# Calculated gap between filled and empty levels, maximum atomic spin moment and distance to the site's neighbours for point defects in crystals that contain sulfur

The table lists 8 point defects in crystals that contain sulfur with their gap between filled and empty levels, maximum atomic spin moment and distance to the site's neighbours. All values were calculated with r2SCAN in the unnamed plane-wave code.

| crystal | crystal structure | defect | gap between filled and empty levels (eV) | max. spin moment of an atom (μB) | mean distance to neighbours (Å) |
|---|---|---|---|---|---|
| In2CS | P3m1 | Ti-doped, +1% biaxial strain in the (0001) plane, cell of 36 atoms | 0.00 | 0.54 | 1.941 |
| ZnS | zinc blende | 25% Co | 1.28 | 2.43 | 2.299 |
| Cu2ZnSnS4 | I-4 | Ru-doped, cell of 40 atoms | 0.00 | 1.19 | 2.313 |
| Mg2AlAgS4 | I-42m | Cu-doped, cell of 40 atoms | 0.25 | 0.39 | 2.321 |
| SnS | Pnma | Rh-doped, cell of 32 atoms | 0.20 | 0.53 | 2.430 |
| Ta3S5 | P1 | 10% Cl | 0.00 | 0.58 | 2.541 |
| MgS | rock salt | As-doped, cell of 54 atoms | 0.00 | 0.32 | 2.665 |
| Na4SeSO8 | F222 | Cl-doped, cell of 28 atoms | 1.00 | 0.22 | 2.673 |

Do not look for a pattern between gap between filled and empty levels and maximum atomic spin moment here. The table shows none.